**Crystals that contain lead: calculated elastic constant C13, Young's modulus and formation energy**

This table collects calculated elastic constant C13, Young's modulus and formation energy for 15 crystals that contain lead, obtained with PET-OMAD-S in UPET 0.3.1.

| crystal | C13 (GPa) | Young's modulus (GPa) | formation energy (eV/atom) |
|---|---|---|---|
| GeSn2Pb4C (P3m1) | 30 | 22 | 0.6239 |
| Pb4TeSe2S (P3m1) | 13 | 27 | −0.3348 |
| SnPb3 (P3m1) | 21 | 28 | 0.2059 |
| Ge2SnPb3 (P3m1) | 28 | 31 | 0.2351 |
| SiSn2Pb5 (R3m) | 23 | 32 | 0.2640 |
| Li4CdPdPb2 (R3m) | 21 | 42 | −0.3640 |
| CuAgHgPbS4 (I-4) | 54 | 44 | −0.1817 |
| Si3Sn2Pb3 (R3m) | 27 | 49 | 0.3293 |
| Ge3Pb5C2 (I-4m2) | 44 | 50 | 0.8612 |
| SnPbSe2 (R-3m) | 40 | 58 | −0.4849 |
| Pb8TeSeS6 (R-3m) | 42 | 65 | −0.5178 |
| Li2PbPN (P4/mmm) | 27 | 80 | −0.0225 |
| Be2Pb2AsP3 (R3m) | 37 | 84 | 0.1015 |
| Mg2PbSe2S (P-3m1) | 41 | 88 | −1.0393 |
| MoPb2 (P6_222) | 84 | 104 | 0.6781 |

The formation energy ranges from −1.0393 eV/atom for Mg2PbSe2S to 0.8612 eV/atom for Ge3Pb5C2. Across the table, knowing the Young's modulus of a crystal says little about its formation energy. Averaged over the 4 crystals that contain selenium, the formation energy is −0.5942 eV/atom, compared with 0.2483 eV/atom for the rest. These calculations do not show whether all of these crystals can be made, and some exist only on paper.